Listed below are 8 crystals that contain copper together with their elastic constant C11, volume per atom and formation energy, as calculated with PET-MAD-S 1.6 in UPET.

| crystal | C11 (GPa) | volume per atom (Å³) | formation energy (eV/atom) |
|---|---|---|---|
| AlCuSeS (P-4) | 98 | 19.92 | -0.868 |
| Al2CuSiN4 (P-6m2) | 375 | 9.90 | -0.722 |
| MgCu2SeS2 (I-4m2) | 102 | 19.96 | -0.655 |
| YHfCu2Si4 (P4mm) | 190 | 16.41 | -0.464 |
| Cu6TeSeS4 (P3m1) | 106 | 18.77 | -0.243 |
| GaCu2 (I4/mmm) | 120 | 12.55 | -0.073 |
| Cu2PBr (R3m) | 68 | 19.52 | -0.059 |
| CuAu6 (R-3m) | 159 | 17.02 | 0.002 |

Crystals with a larger volume per atom mostly show a lower elastic constant C11, even if a few do not follow this pattern. Compare MgCu2SeS2 with Cu2PBr. Although MgCu2SeS2 has the larger volume per atom (19.96 Å³ versus 19.52 Å³), its elastic constant C11 of 102 GPa is higher than that of Cu2PBr, which is 68 GPa. Not every crystal considered here need be one that can be made. Some exist only on paper, and calculations of this kind cannot settle the question.